We calculated the longitudinal speed of sound and isotopically pure lattice thermal conductivity at 300 K of 7 crystals with the zinc-blende structure with PET-OMAD-S, using UPET, and the results are listed below.

| crystal | longitudinal speed of sound (km/s) | lattice thermal conductivity at 300 K, single isotopes (W/(m K)) |
|---|---|---|
| BeO | 11.491 | 398.70 |
| AlN | 10.345 | 310.19 |
| BeS | 8.552 | 226.11 |
| SiGe | 5.922 | 154.96 |
| AlAs | 5.612 | 63.84 |
| InAs | 4.003 | 21.46 |
| CdSe | 3.539 | 9.42 |

Sorting the crystals by longitudinal speed of sound gives exactly the same order as sorting them by isotopically pure lattice thermal conductivity at 300 K, without a single exception. BeO comes out on top in longitudinal speed of sound, at 11.491 km/s, while CdSe sits at the bottom with 3.539 km/s.